For 10 crystals of four elements we calculated the maximum zone-centre phonon frequency without LO shift and elastic constant C44 with r2SCAN, using the unnamed plane-wave code, and the results are collected in the following table.

```json
[
  {"crystal": "SrTiNiAs2", "structure": "I-4m2", "max. phonon at Γ, no LO shift (cm⁻¹)": 315.74, "C44 (GPa)": 23},
  {"crystal": "K2ZnCdP2", "structure": "P-6m2", "max. phonon at Γ, no LO shift (cm⁻¹)": 325.74, "C44 (GPa)": 17},
  {"crystal": "Al3CoNiRu", "structure": "P4mm", "max. phonon at Γ, no LO shift (cm⁻¹)": 407.19, "C44 (GPa)": 132},
  {"crystal": "HfTi2TaN4", "structure": "I-4m2", "max. phonon at Γ, no LO shift (cm⁻¹)": 583.29, "C44 (GPa)": 140},
  {"crystal": "Li2ScInO4", "structure": "I-4m2", "max. phonon at Γ, no LO shift (cm⁻¹)": 589.48, "C44 (GPa)": 85},
  {"crystal": "AlGaBAs3", "structure": "P3m1", "max. phonon at Γ, no LO shift (cm⁻¹)": 632.44, "C44 (GPa)": 50},
  {"crystal": "Ga2InCuO4", "structure": "P-6m2", "max. phonon at Γ, no LO shift (cm⁻¹)": 729.58, "C44 (GPa)": 40},
  {"crystal": "BaCaHf2O6", "structure": "P4/mmm", "max. phonon at Γ, no LO shift (cm⁻¹)": 831.47, "C44 (GPa)": 71},
  {"crystal": "KNaTa2O6", "structure": "P4/mmm", "max. phonon at Γ, no LO shift (cm⁻¹)": 884.77, "C44 (GPa)": 90},
  {"crystal": "SrCdSnH2", "structure": "P3m1", "max. phonon at Γ, no LO shift (cm⁻¹)": 1388.24, "C44 (GPa)": 27}
]
```

SrCdSnH2 has the highest maximum zone-centre phonon frequency without LO shift here, 1388.24 cm⁻¹, while SrTiNiAs2 has the lowest maximum zone-centre phonon frequency without LO shift, 315.74 cm⁻¹. For these crystals, the elastic constant C44 and the maximum zone-centre phonon frequency without LO shift seem to vary independently of each other.